Calculations with PBE in CP2K gave the band gap and ionisation energy shown here. The set covers 10 films that contain aluminium. The input structures had been relaxed with PBEsol first.

```
crystal            crystal structure    film  band gap (eV)  ionisation energy (eV)
AlGa3As2P2(010)                   Cm   7.9 Å           1.15                    5.30
Al2Ga3Sb5(11-20)                 R3m   4.3 Å           1.16                    4.98
AlIn2Sb2As(100)                 Imm2   8.8 Å           0.85                    4.64
AlPO4(100)                       I-4   7.6 Å           3.79                    8.38
AlAgS2(11-20)                   P3m1   8.7 Å           1.46                    5.90
NbAlO4(100)                     C2/m  11.6 Å           3.31                    7.77
Al4GaSbAs4(11-20)                R3m   8.2 Å           0.91                    4.98
Al2SbAs(11-20)                  P3m1   8.4 Å           1.33                    5.22
AlBN2(11-20)                    P3m1  12.8 Å           1.85                    4.44
SrAl2InSb(11-20)                P3m1   4.5 Å           0.54                    3.96
```

In most cases, where the band gap is larger, the ionisation energy is higher. AlBN2(11-20) goes against this. Its band gap is larger than that of AlGa3As2P2(010) (1.85 eV against 1.15 eV). Yet its ionisation energy is lower (4.44 eV against 5.30 eV).

Top of the range in ionisation energy: AlPO4(100), 8.38 eV. Bottom: SrAl2InSb(11-20), 3.96 eV. Split the table by whether the crystals contain antimony. The 5 that do have a mean ionisation energy of 4.76 eV. The others have 6.36 eV.